**Table of change in volume per atom and substitution energy for point defects in crystals that contain oxygen**

This table gives calculated values of the change in volume per atom and substitution energy for 7 point defects in crystals that contain oxygen, obtained with PBEsol in the unnamed code.

| crystal | crystal structure | defect | change in volume (%) | substitution energy (eV) |
|---|---|---|---|---|
| LuVO4 | I4_1/amd | P-doped, cell of 36 atoms | 3.03 | 6.93 |
| MgZnO2 | R-3m | Bi-doped, cell of 32 atoms | 6.49 | 4.13 |
| MgHfIn2O6 | P-3m1 | Sb-doped, cell of 40 atoms | 2.10 | 3.15 |
| CaTiO3 | Pnma | V-doped, cell of 40 atoms | −0.56 | 2.32 |
| LiGeBO4 | I-4 | Mg-doped, −1.2% biaxial strain in the (001) plane, cell of 56 atoms | 0.92 | 1.70 |
| NbVO5 | Cm | Ta-doped, cell of 28 atoms | −0.26 | −0.56 |
| Ga3InCu4O8 | P2/m | Al-doped, cell of 32 atoms | −1.02 | −2.69 |

The substitution energy is highest for P-doped LuVO4 (6.93 eV) and lowest for Al-doped Ga3InCu4O8 (−2.69 eV). There is a general tendency for the change in volume per atom to be larger where the substitution energy is higher. The tendency does not hold for P-doped LuVO4 and Bi-doped MgZnO2. The substitution energy of P-doped LuVO4, 6.93 eV, is higher than that of Bi-doped MgZnO2, 4.13 eV, but its change in volume per atom, 3.03 %, is smaller than the 6.49 % of Bi-doped MgZnO2.